VASP calculations at the optB86b-vdW level provide the density and volume per atom listed here for 9 crystals with the fcc structure.

| crystal | density (g/cm³) | volume per atom (Å³) |
|---|---|---|
| Ba | 3.89 | 58.554 |
| La | 6.56 | 35.138 |
| Pb | 11.13 | 30.901 |
| In | 7.18 | 26.550 |
| Zr | 6.70 | 22.616 |
| Ta | 16.24 | 18.506 |
| Ne | 1.84 | 18.249 |
| Ti | 4.71 | 16.884 |
| Rh | 12.43 | 13.743 |

With 58.554 Å³, Ba has the largest volume per atom listed, while Rh has the smallest at 13.743 Å³. No clear relation between density and volume per atom can be seen in this table. For reference, the density equals the mean atomic mass over the volume per atom, and a factor of 1.6605 converts u/Å³ to g/cm³.